Calculated defect formation energy and maximum shift of a host atom of sodium vacancies

Calculations with PBEsol in VASP 6.6.1 provided the defect formation energy and maximum shift of a host atom of the 7 sodium vacancies listed here.

```
crystal     crystal structure                                                      defect  defect formation energy (eV)  max. shift of a host atom (Å)
Na2Li2TeSe                R3m  Na vacancy (next to 6 Li, 3 Se and 1 Te), cell of 23 atoms                         2.438                          0.605
Na4SnO3                    Cc                  Na vacancy (site 4 of 4), cell of 31 atoms                         2.081                          0.312
KNa4Cl5                  Immm                  Na vacancy (site 1 of 2), cell of 29 atoms                         4.856                          0.290
NaSbO2                   C2/c                                Na vacancy, cell of 31 atoms                         3.126                          0.246
NaCl                rock salt                                Na vacancy, cell of 31 atoms                         5.027                          0.089
BaNaCeAsO6              F-43m                                Na vacancy, cell of 39 atoms                         3.847                          0.079
NaClO4                   Cmcm                                Na vacancy, cell of 35 atoms                         5.511                          0.073
```

As a tendency, the defect formation energy is lower for the crystals with a larger maximum shift of a host atom. The Na vacancy in Na2Li2TeSe and the Na vacancy in Na4SnO3 run against this tendency. The maximum shift of a host atom is 0.605 Å for the Na vacancy in Na2Li2TeSe and 0.312 Å for the Na vacancy in Na4SnO3, but the defect formation energy of the Na vacancy in Na2Li2TeSe, 2.438 eV, is higher than that of the Na vacancy in Na4SnO3, 2.081 eV. The 3 crystals that contain chlorine have a mean defect formation energy of 5.131 eV. For the others, the mean is 2.873 eV.

Energies of the neutral defects are referenced to the pure elements, with which atoms are exchanged.